We calculated the density of states near the Fermi level, Fermi velocity and lattice parameter a of 13 crystals of space group P4mm that contain ruthenium. The method was r2SCAN. The program was the unnamed code. The results are collected in the table below.

| crystal | DOS within 0.2 eV of the Fermi level (states/eV per atom) | mean Fermi velocity (×10⁵ m/s) | a (Å) |
|---|---|---|---|
| TiTaAlRu | 1.07 | 2.625 | 2.9554 |
| CuRuMo2 | 0.94 | 2.677 | 3.1815 |
| Ti2CuRu | 0.90 | 2.756 | 3.1631 |
| TiIrRuW | 0.88 | 3.028 | 3.0418 |
| TiTaRhRu | 0.77 | 3.850 | 2.9780 |
| VIrRuGe | 0.77 | 3.956 | 2.8585 |
| NbAlPtRu | 0.67 | 3.961 | 2.9314 |
| AlRhRuMo | 0.63 | 4.992 | 2.8637 |
| AlRhRuW | 0.58 | 5.357 | 2.8655 |
| TaAlRhRu | 0.55 | 4.570 | 3.0017 |
| Ta2CuRu | 0.42 | 4.232 | 3.2084 |
| TaCuRhRu | 0.41 | 4.118 | 3.1539 |
| NbCuRhRu | 0.39 | 4.434 | 3.1632 |

There is a tendency in the table. Crystals with a higher density of states near the Fermi level generally show a lower Fermi velocity. It holds for most crystals, but not necessarily for all. Take AlRhRuMo and TaCuRhRu as a counterexample. Their density of states near the Fermi level values are 0.63 states/eV per atom and 0.41 states/eV per atom. Their Fermi velocity values are 4.992 ×10⁵ m/s and 4.118 ×10⁵ m/s. So AlRhRuMo has the higher density of states near the Fermi level, but its Fermi velocity is higher.

Take the 4 crystals that contain titanium. Their density of states near the Fermi level averages 0.91 states/eV per atom. The other crystals average 0.60 states/eV per atom. The density of states near the Fermi level is highest for TiTaAlRu. Its value is 1.07 states/eV per atom. The density of states near the Fermi level is lowest for NbCuRhRu. Its value is 0.39 states/eV per atom.